**Crystals of space group Pm-3m compared by bulk modulus, longitudinal speed of sound, minimum optical phonon frequency and Poisson's ratio**

The bulk modulus, longitudinal speed of sound, minimum optical phonon frequency and Poisson's ratio of 12 crystals of space group Pm-3m were calculated with SevenNet-0, using SevenNet, and are collected in the table.

```
crystal   bulk modulus (GPa)  longitudinal speed of sound (km/s)  min. optical phonon at Γ (cm⁻¹)  Poisson's ratio
ZnSn3Te4                  37                                 3.0                            -85.3             0.31
SrSn3Te4                  38                                 3.3                            -41.1             0.29
In8Ag3Au                  43                                 2.6                             30.3             0.42
Sr3InO                    48                                 4.1                             77.3             0.29
Ca3ZnSe4                  52                                 4.5                           -108.6             0.29
Zn4Te3Se                  54                                 3.5                            -98.9             0.33
Gd3TiC                    63                                 3.8                             70.8             0.29
Ca3ZnS4                   64                                 6.0                           -147.1             0.29
Pd3RuSi8                 129                                 5.1                            -30.1             0.46
Sc3TiN4                  207                                 8.7                           -109.2             0.29
TiGa3N4                  217                                 7.4                            115.2             0.28
TaMo3C4                  307                                 6.1                           -133.1             0.42
```

Crystals with a higher longitudinal speed of sound mostly have a higher bulk modulus as well. Compare Sr3InO with Zn4Te3Se: the longitudinal speed of sound is 4.1 km/s and 3.5 km/s respectively, so Sr3InO has the higher longitudinal speed of sound, yet its bulk modulus is lower (48 GPa against 54 GPa). Negative values in the phonon table are to be read as imaginary frequencies. Their presence shows that the structure, as given, is unstable.